# Formation energy and volume per atom in crystals that contain chromium

Here we collect the formation energy and volume per atom of 12 crystals that contain chromium. The values come from calculations with PBE+U, run in VASP 6.6.1.

```
crystal,structure,formation energy (eV/atom),volume per atom (Å³)
Cs3CrGe2O7,C2/c,-2.103,21.37
Rb2KCrF7,P4/mbm,-2.951,18.18
CrTl2FeF7,Imma,-2.576,16.60
CrBi2O5,Cmc2_1,-1.790,15.25
Na5CrF8,R-3m,-3.015,14.84
Ca2Cr2SiO7,P-42_1m,-2.746,13.53
K2Ta5CrO15,Cmmm,-3.064,13.38
NbCr2O6,Aea2,-2.353,12.76
CrCu2F5,C2/c,-2.061,12.54
Tb2MnCrO6,P2_1/c,-3.107,11.57
Mn3Cr8FeO16,Cm,-2.291,11.27
Li3Cr2O5,Cm,-2.271,8.82
```

In this set, the volume per atom does not follow the formation energy in any clear way. The formation energy ranges from -3.107 eV/atom for Tb2MnCrO6 to -1.790 eV/atom for CrBi2O5.